Calculated effective hole mass, formation energy and effective electron mass of crystals that contain aluminium

We look at the effective hole mass, formation energy and effective electron mass of 8 crystals that contain aluminium. The numbers are calculated, not measured. The method is PBEsol, and the program is GPAW.

| crystal | structure | hole mass (mₑ) | formation energy (eV/atom) | electron mass (mₑ) |
|---|---|---|---|---|
| AlGa2As3 | Imm2 | 0.1 | -0.347 | 0.05 |
| Al3Ga2InAs6 | Pm | 0.2 | -0.341 | 0.07 |
| AlInB3N5 | Cm | 0.9 | -0.706 | 0.49 |
| ZnAl2SiN4 | Pm | 0.9 | -1.093 | 0.31 |
| LuScAl2O6 | P-3m1 | 1.1 | -3.295 | 0.40 |
| BaTiAl2O6 | P4/mmm | 1.7 | -2.607 | 0.90 |
| Al3InO6 | R32 | 1.8 | -2.656 | 0.35 |
| CsAlSiO4 | Pnc2 | 4.8 | -2.698 | 0.44 |

Crystals with a larger effective hole mass mostly have a lower formation energy. This is a tendency, not a strict rule. An exception appears with Al3InO6 and LuScAl2O6. Of the two, Al3InO6 has the larger effective hole mass: 1.8 mₑ versus 1.1 mₑ. Its formation energy, however, is higher: -2.656 eV/atom versus -3.295 eV/atom. The range of the formation energy runs from -3.295 eV/atom for LuScAl2O6 to -0.341 eV/atom for Al3Ga2InAs6.